Using CP2K with PBE, the effective electron mass and band gap were calculated for 9 crystals of three elements, and the results are collected in the table below. The crystal structures used here had been relaxed beforehand with a different method, r2SCAN+D3(BJ). The column with the mean atomic mass follows from the formula alone and is not a calculated result.

```
crystal,structure,electron mass (mₑ),mean atomic mass (u),band gap (eV)
Zr2HfSe6,R-3,0.46,92.75,0.4
MgSn5O6,Cm,0.32,59.49,0.7
GeSnS4,P3m1,0.39,53.26,0.6
NbBiC2,P6_3mc,0.45,81.48,0.4
SnPbS4,P3m1,0.38,75.69,0.6
SiSnS4,P3m1,0.46,45.84,0.9
TiSnS4,P3m1,0.86,49.14,0.5
WSeS,P6_3mc,0.52,98.29,1.0
TaBiC2,P6_3mc,0.56,103.49,0.9
```

Knowing the effective electron mass of a crystal here does not say much about its mean atomic mass. Of the crystals in the table, TiSnS4 has the largest effective electron mass, at 0.86 mₑ, and MgSn5O6 has the smallest effective electron mass, at 0.32 mₑ.